Computed band gap, ionisation energy and electron affinity, films with (11-20) faces

The band gap, ionisation energy and electron affinity shown here were calculated for 10 films with (11-20) faces with VASP at the BLYP level. Before these calculations, the structures were relaxed with PBEsol.

```
crystal            crystal structure    film  band gap (eV)  ionisation energy (eV)  electron affinity (eV)
GeS(11-20)                       R3m  11.3 Å          0.865                   4.562                   3.697
Al2GaIn2P5(11-20)                R3m   8.0 Å          1.448                   5.230                   3.782
In2AsP(11-20)                   P3m1   4.2 Å          1.814                   5.140                   3.325
AlAuTe2(11-20)                  P3m1   8.8 Å          1.137                   4.962                   3.825
ZnSnSbAs(11-20)                  R3m   4.3 Å          0.604                   4.575                   3.971
GaInTe2(11-20)                  R-3m   4.2 Å          0.493                   4.945                   4.452
YAlN2(11-20)                    R-3m   9.6 Å          1.516                   3.073                   1.556
AlInCdO4(11-20)                  R3m   8.3 Å          1.324                   5.747                   4.423
GeTe(11-20)                      R3m  12.5 Å          0.637                   4.380                   3.744
SnGeSiC(11-20)                   R3m   7.5 Å          0.186                   4.234                   4.048
```

A larger band gap tends to come with a smaller electron affinity. The trend does not always hold. AlInCdO4(11-20) has a larger band gap than GeTe(11-20) (1.324 eV against 0.637 eV), yet its electron affinity is larger: 4.423 eV compared with 3.744 eV. Al2GaIn2P5(11-20) and GeS(11-20) also run against the trend. The band gap of Al2GaIn2P5(11-20) is larger (1.448 eV against 0.865 eV), but the electron affinity of Al2GaIn2P5(11-20), 3.782 eV, is larger than the 3.697 eV found for GeS(11-20). The electron affinity ranges from 1.556 eV for YAlN2(11-20) to 4.452 eV for GaInTe2(11-20).